The table below lists the lattice parameter a and density of 13 crystals of space group F-43m that contain oxygen, as they were calculated with SevenNet-l3i5 in SevenNet. The column with the mean atomic mass did not come from the calculations but from the formulas.

```
crystal     a (Å)  density (g/cm³)  mean atomic mass (u)
CsLiWO4      8.62            4.025                    55
ZnGa4CdO8    8.61            6.077                    42
Li5V4O8      8.57            3.861                    22
SiPbO4       8.44            3.301                    50
TlIO4        8.37            4.479                    66
ZrSiO4       8.33            2.108                    31
BaCaZrNbO6   8.32            5.286                    46
CsLiCrO4     8.30            2.968                    37
HfSiO4       8.25            3.202                    45
SrCaHfNbO6   8.19            5.977                    50
SrZrTiSnO6   8.13            5.447                    44
KLaNbRuO6    8.04            5.981                    47
TiSiO4       7.96            1.845                    23
```

The values of the mean atomic mass were scattered without a clear pattern when set against the lattice parameter a.